Computed work function and mean nearest-neighbour distance across films with (001) faces that contain silicon

Below you'll find work function and mean nearest-neighbour distance of 9 films with (001) faces that contain silicon, as calculated with PBEsol in Quantum ESPRESSO.

```
crystal         crystal structure                     film  work function (eV)  mean nearest-neighbour distance (Å)
NiSi(001)                   P2_13                    6.7 Å               4.678                                2.299
WMo2Si6(001)                 C222                   19.7 Å               4.272                                2.517
In2Si13(001)                    –  10 Å, In at the surface               3.974                                2.489
HfPdSi(001)                  Pnma                   15.0 Å               3.925                                2.553
TiSi2(001)                   Fddd                   10.6 Å               3.755                                2.507
Si13Pb2(001)                    –  10 Å, Pb at the surface               3.740                                2.489
ScSi(001)                    Cmcm                    5.5 Å               3.709                                2.575
Sr2Ca3Si5(001)                  –  10 Å, Sr at the surface               2.857                                2.731
CaLaSi2(001)                    –   8 Å, La at the surface               2.663                                2.734
```

For NiSi(001) the mean nearest-neighbour distance is 2.299 Å, the smallest in the set, whereas CaLaSi2(001) reaches 2.734 Å, the largest. In general, a larger work function goes with a smaller mean nearest-neighbour distance in this table. Not every crystal follows the trend. For WMo2Si6(001) the work function is 4.272 eV, larger than the 3.740 eV of Si13Pb2(001), and still its mean nearest-neighbour distance (2.517 Å) is larger than that of Si13Pb2(001) (2.489 Å).